For 12 films that contain zinc, the surface energy and band gap were calculated with r2SCAN in VASP 6.6.1, and the results are collected in the following table.

```
crystal           crystal structure    film  surface energy (J/m²)  band gap (eV)
SrCaZn4P4(010)                 C2/m   6.0 Å                    0.8            1.1
ZnSn2O3(100)                   C2/m  13.3 Å                    0.5            1.8
Mg3Zn2O5(100)                  C2/m   8.6 Å                    2.9            0.0
MgZnTe2(11-20)                 P3m1   6.6 Å                    0.3            2.7
MgZnSe2(110)                  I-42d   8.2 Å                    0.5            2.9
MnZnS2(11-20)                  P3m1   7.7 Å                    0.5            1.6
Zn2AgBO4(100)                 I-42m  11.8 Å                    1.5            1.0
ZnHgTeSe(11-20)                P3m1   6.4 Å                    0.1            1.8
LiZn3(0001)                P6_3/mmc   6.4 Å                    0.9            0.0
LuZnCuAs2(11-20)               P3m1   8.1 Å                    0.9            0.8
MgZn4Te5(11-20)                 R3m   4.3 Å                    0.3            2.5
ZnSiP2(110)                   I-42d   7.6 Å                    1.0            1.2
```

The surface energy tends to be lower where the band gap is larger. An exception is provided by MgZnSe2(110) and ZnHgTeSe(11-20). The band gap is larger for MgZnSe2(110), at 2.9 eV compared with 1.8 eV, yet the surface energy of MgZnSe2(110) is higher, at 0.5 J/m² compared with 0.1 J/m². A further exception is provided by Zn2AgBO4(100) and LiZn3(0001). The larger band gap is found for Zn2AgBO4(100) (1.0 eV against 0.0 eV), yet its surface energy of 1.5 J/m² is higher than the 0.9 J/m² obtained for LiZn3(0001).